## Table of titanium-doped crystals with distance to the site's neighbours, substitution energy and change in volume per atom

Below are distance to the site's neighbours, substitution energy and change in volume per atom for 12 titanium-doped crystals. All numbers come from our own MACE-MPA-0 calculations in MACE 0.3.16.

```
crystal	crystal structure	defect	mean distance to neighbours (Å)	substitution energy (eV)	change in volume (%)
Ga2InN3	P6_3mc	Ti-doped, cell of 36 atoms	1.94	-3.222	-1.47
Ba2LaNbO6	C2/m	Ti-doped, cell of 40 atoms	2.10	0.112	-1.37
Sc2GaN3	C2/m	Ti-doped, cell of 24 atoms	2.15	0.456	-1.44
W2MoN3	P-6m2	Ti-doped, cell of 24 atoms	2.16	-2.738	-0.12
NbN	NiAs type	Ti-doped, cell of 36 atoms	2.19	-1.369	-0.75
LuPO4	I4_1/amd	Ti-doped, cell of 36 atoms	2.20	3.616	-2.94
ZrN	rock salt	Ti-doped, cell of 32 atoms	2.24	0.331	-1.20
Ta2NbP3	Amm2	Ti-doped, cell of 30 atoms	2.48	-0.528	-0.08
Zr4Ni2N	Fd-3m	Ti-doped, cell of 28 atoms	2.55	0.018	-1.38
Ga3Sb2As	Pm	Ti-doped, cell of 24 atoms	2.66	1.183	0.53
LiGaTe2	R3m	Ti-doped, cell of 28 atoms	2.71	-0.338	1.15
V3Pd	Pm-3n	Ti-doped, cell of 32 atoms	2.82	-0.324	0.88
```

For the distance to the site's neighbours, Ti-doped V3Pd leads the table with 2.82 Å, and Ti-doped Ga2InN3 comes last with 1.94 Å. The change in volume per atom and the distance to the site's neighbours tend to rise together here: a larger change in volume per atom usually comes with a larger distance to the site's neighbours. Compare Ti-doped Ba2LaNbO6 with Ti-doped LuPO4: the change in volume per atom of Ti-doped Ba2LaNbO6 is larger (-1.37 % against -2.94 %), and still its distance to the site's neighbours is smaller, at 2.10 Å against 2.20 Å. One more counterexample comes from Ti-doped W2MoN3 and Ti-doped Zr4Ni2N. For change in volume per atom, we get -0.12 % for Ti-doped W2MoN3 and -1.38 % for Ti-doped Zr4Ni2N. For distance to the site's neighbours, we get 2.16 Å for Ti-doped W2MoN3 and 2.55 Å for Ti-doped Zr4Ni2N. So Ti-doped W2MoN3 has the larger change in volume per atom but the smaller distance to the site's neighbours. For the 6 entries that contain nitrogen, the mean distance to the site's neighbours comes to 2.21 Å. The other entries give 2.50 Å. The change in volume per atom hardly separates Ti-doped Ba2LaNbO6 (-1.37 %) from Ti-doped Zr4Ni2N (-1.38 %). The distance to the site's neighbours does, with 2.10 Å against 2.55 Å. We treat the defects as neutral and take their energies for atoms exchanged with the pure elements.